# Films that contain gallium: ionisation energy, minimum direct gap and mean nearest-neighbour distance

Here 15 films that contain gallium are set side by side by their ionisation energy, minimum direct gap and mean nearest-neighbour distance. Every value was computed with PBEsol using VASP.

\begin{tabular}{lrrrrr}
\hline
crystal & crystal structure & film & ionisation energy (eV) & minimum direct gap (eV) & mean nearest-neighbour distance (Å) \\
\hline
GaAlP2(100) & Pmn2\_1 & 3.8 Å & 5.911 & 2.14 & 2.2897 \\
AlGa4N5(100) & I-4 & 14.1 Å & 5.807 & 0.19 & 1.8919 \\
GaAlN2(100) & Pca2\_1 & 8.2 Å & 5.715 & 2.22 & 1.8378 \\
GaCu2BS4(100) & I-4 & 5.1 Å & 5.609 & 1.29 & 2.0000 \\
Ga4InP5(010) & Cm & 3.9 Å & 5.533 & 1.95 & 2.3068 \\
Ga3AsPN(010) & Cm & 7.3 Å & 5.367 & 1.57 & 2.0662 \\
GaInP2(11-20) & P3m1 & 10.0 Å & 5.301 & 1.52 & 2.3850 \\
GaIn2P3(100) & Imm2 & 8.1 Å & 5.260 & 1.34 & 2.4051 \\
Ga2AsP(100) & Pmn2\_1 & 7.9 Å & 5.151 & 1.08 & 2.3590 \\
AlGaAsN(11-20) & R3m & 7.1 Å & 4.987 & 0.42 & 2.0095 \\
Ga2InSb2As(11-20) & P3m1 & 4.3 Å & 4.968 & 1.37 & 2.5491 \\
Al2Ga2InSb5(11-20) & R3m & 4.4 Å & 4.956 & 1.33 & 2.6346 \\
Al2GaSb3(010) & Imm2 & 13.0 Å & 4.723 & 1.05 & 2.6594 \\
Ga2InSb3(100) & I-4m2 & 8.9 Å & 4.512 & 0.46 & 2.6775 \\
Sc2GaInN4(110) & P4/mmm & 9.0 Å & 4.074 & 0.35 & 2.1409 \\
\hline
\end{tabular}

Broadly speaking, a larger mean nearest-neighbour distance goes hand in hand with a lower ionisation energy in this table. GaIn2P3(100) and Sc2GaInN4(110) go against the tendency: GaIn2P3(100) has the larger mean nearest-neighbour distance of the two (2.4051 Å against 2.1409 Å), while its ionisation energy is higher (5.260 eV against 4.074 eV). Likewise, the mean nearest-neighbour distance of Ga4InP5(010) is larger than that of AlGaAsN(11-20), 2.3068 Å against 2.0095 Å, and still its ionisation energy is higher, with 5.533 eV for Ga4InP5(010) compared with 4.987 eV for AlGaAsN(11-20).